Let us work through a set of 9 crystals that contain strontium. Their net spin moment per atom and volume per atom were calculated with VASP at the PBE+U level and are listed below.

| crystal | net moment per atom (μB) | volume per atom (Å³) |
|---|---|---|
| Sr2Mg2CoF10 (C2/m) | 0.000 | 12.9 |
| SrNb2V2O9 (Aea2) | 0.000 | 14.7 |
| Sr2AlCoO5 (Ima2) | 0.000 | 13.3 |
| SrEuSn3 (Pnna) | 1.448 | 34.8 |
| Sr2Ti4Fe2O13 (C2/m) | 0.000 | 12.8 |
| Sr3NiO4F (I4/mcm) | 0.000 | 14.8 |
| SrCo2Ge2O8 (P1) | 0.615 | 15.7 |
| SrCrBO4 (Ccc2) | 0.429 | 15.8 |
| BaSr2V6O15 (C2) | 0.000 | 12.6 |

Of all the crystals listed, SrEuSn3 has the largest volume per atom, 34.8 Å³, while BaSr2V6O15 has the smallest, 12.6 Å³. In most rows, the net spin moment per atom is larger when the volume per atom is larger. This is a tendency rather than a strict rule. A departure from this is found for SrCrBO4 and SrCo2Ge2O8. Although the volume per atom of SrCrBO4 is larger (15.8 Å³ versus 15.7 Å³), its net spin moment per atom is smaller (0.429 μB versus 0.615 μB).